This table summarises the band gap and volume per atom of 9 crystals that contain sulfur. The values are not measured but were calculated with vdW-DF-cx in SIESTA.

\begin{tabular}{lrrr}
\hline
crystal & structure & band gap (eV) & volume per atom (Å³) \\
\hline
Zn2In2S5 & R3m & 0.2 & 22.34 \\
BeCdSeS & P3m1 & 1.0 & 20.56 \\
WSnSe2S2 & P-6m2 & 0.0 & 21.14 \\
MgZn4Se2S3 & R3m & 1.8 & 22.06 \\
Zn2SeS & Pmn2\_1 & 1.6 & 21.65 \\
Mg6Se5S & P3m1 & 2.7 & 26.52 \\
Ti2W2Se5S3 & P3m1 & 0.0 & 20.04 \\
Mg2CdSn2S5 & I4/mmm & 0.0 & 21.29 \\
MgZnSeS & P3m1 & 2.1 & 23.40 \\
\hline
\end{tabular}

In general, the band gap increases with the volume per atom, although the correspondence is not strict. One departure concerns Zn2In2S5 and Zn2SeS. With a volume per atom of 22.34 Å³, Zn2In2S5 exceeds Zn2SeS (21.65 Å³), while its band gap, at 0.2 eV, is smaller than that of Zn2SeS, at 1.6 eV. The mean band gap is 1.7 eV among the 4 crystals that contain magnesium and 0.6 eV among those that do not.